The table collects the calculated band gap and ionisation energy of 14 films with (110) faces, obtained with HSE06@PBE as implemented in GPAW 26.7.0. Prior to these calculations, the structures were relaxed with PBEsol.

```
crystal        crystal structure                     film  band gap (eV)  ionisation energy (eV)
Hg3SeS2(110)                   –  12 Å, Se at the surface          1.034                   5.797
Pb5TeSe4(110)               C2/m                    8.2 Å          1.361                   4.889
SiGe2Sn(110)               I-42d          8.2 Å, H-capped          1.701                   4.856
Sr2InPO6(110)              Fm-3m                    8.2 Å          1.728                   6.406
InAlN2(110)                I-42d                   10.0 Å          2.090                   6.151
GaAlP2(110)                I-42d                    3.9 Å          2.812                   6.286
GeS2(110)                  I-42d                   11.8 Å          3.159                   7.396
NaAgCl2(110)              P4/mmm                    5.5 Å          3.279                   6.478
In2Ge2O7(110)               C2/m                    5.2 Å          3.412                   8.839
NaLaS2(110)             I4_1/amd                    8.1 Å          3.620                   5.331
MgSe(110)            zinc blende                    4.2 Å          4.014                   7.105
SnSiO4(110)               C222_1                    5.1 Å          4.415                   9.563
LiI(110)               rock salt                    4.2 Å          4.660                   6.559
AlGaO3(110)                 C2/m                    5.8 Å          4.775                   8.408
```

In most cases, the band gap is larger where the ionisation energy is higher. Counter to the trend, Sr2InPO6(110) shows a band gap of 1.728 eV, which is smaller than the 3.620 eV found for NaLaS2(110), even though Sr2InPO6(110) has the higher ionisation energy (6.406 eV against 5.331 eV). A further exception is given by In2Ge2O7(110) and LiI(110): In2Ge2O7(110) has the higher ionisation energy (8.839 eV against 6.559 eV), yet its band gap of 3.412 eV is smaller than that of LiI(110) (4.660 eV). Values of the band gap range from 1.034 eV for Hg3SeS2(110) to 4.775 eV for AlGaO3(110).